Using GPAW 26.7.0 with PBEsol, the longitudinal speed of sound, degree of spin polarisation near the Fermi level and shear modulus were calculated for 17 crystals that contain iron, and the results are collected below.

| crystal | structure | longitudinal speed of sound (km/s) | degree of spin polarisation (%) | shear modulus (GPa) |
|---|---|---|---|---|
| KFeF3 | cubic perovskite | 5.7 | 100.00 | 28.8 |
| FeF2 | P4_2/mnm | 5.9 | 100.00 | 28.9 |
| FeF2 | rutile | 6.0 | 100.00 | 33.4 |
| LiFePt2 | P4/mmm | 4.3 | 53.86 | 61.3 |
| TaFe2W | Heusler | 4.9 | 58.82 | 61.5 |
| Fe4N | Pm-3m | 5.8 | 34.72 | 68.4 |
| AlFe2Mo | Heusler | 6.5 | 81.80 | 71.7 |
| Fe3Au | Cu3Au type | 5.0 | 67.84 | 71.8 |
| Fe3Ge | Cu3Au type | 6.0 | 62.51 | 75.0 |
| Fe2CoRh | Heusler | 5.9 | 69.22 | 79.4 |
| GaFe | CsCl type | 6.0 | 73.99 | 87.8 |
| Fe2CoRh | P4/mmm | 6.1 | 63.64 | 91.6 |
| Mn2FeCo | Heusler | 6.7 | 75.68 | 103.5 |
| InFe3C | Pm-3m | 6.5 | 49.88 | 107.7 |
| AlFe | CsCl type | 7.5 | 73.36 | 107.8 |
| FeNi3 | Cu3Au type | 6.4 | 57.23 | 108.7 |
| FeCo | WC type | 7.4 | 9.51 | 158.6 |

Among the crystals listed, AlFe has the highest longitudinal speed of sound (7.5 km/s) and LiFePt2 the lowest (4.3 km/s). Crystals with a higher shear modulus tend to have a higher longitudinal speed of sound as well. The tendency does not hold for Fe3Au and FeF2 (rutile). Although Fe3Au has a higher shear modulus (71.8 GPa, against 33.4 GPa for FeF2 (rutile)), its longitudinal speed of sound of 5.0 km/s is lower than the 6.0 km/s of FeF2 (rutile). AlFe2Mo and Fe3Au have nearly the same shear modulus (71.7 GPa and 71.8 GPa) but clearly different values of longitudinal speed of sound (6.5 km/s and 5.0 km/s).